## The minimum direct gap, density and volume per atom of crystals of space group Pmm2

For this comparison I took 8 crystals of space group Pmm2 and calculated their minimum direct gap, density and volume per atom with r2SCAN+D3(BJ), using GPAW. No calculation lies behind the mean atomic mass. The formula fixes it. A calculation of this kind cannot settle whether every crystal here can be made, and a few of them exist only on paper.

| crystal | minimum direct gap (eV) | density (g/cm³) | volume per atom (Å³) | mean atomic mass (u) |
|---|---|---|---|---|
| AlB7P8 | 0.8 | 2.1 | 17.20 | 21.9 |
| InBN2 | 0.2 | 4.8 | 13.35 | 38.4 |
| Al4As3P | 1.8 | 3.4 | 22.04 | 45.5 |
| AlInAsP | 1.7 | 4.3 | 23.84 | 61.9 |
| AlGaSbAs | 0.8 | 4.8 | 25.52 | 73.3 |
| AlIn3As4 | 0.7 | 5.3 | 26.51 | 83.9 |
| AlInSbAs | 0.7 | 5.0 | 28.19 | 84.6 |
| MgHgTeSe | 0.9 | 5.8 | 30.64 | 107.9 |

The volume per atom and the mean atomic mass largely move in step: the larger the one, the higher the other, as a rule. The tendency does not hold for AlB7P8 compared with InBN2. Although the volume per atom of AlB7P8 is larger (17.20 Å³ against 13.35 Å³), its mean atomic mass, 21.9 u, is lower than the 38.4 u of InBN2. MgHgTeSe has the largest volume per atom here (30.64 Å³), while InBN2 sits at the other end with 13.35 Å³.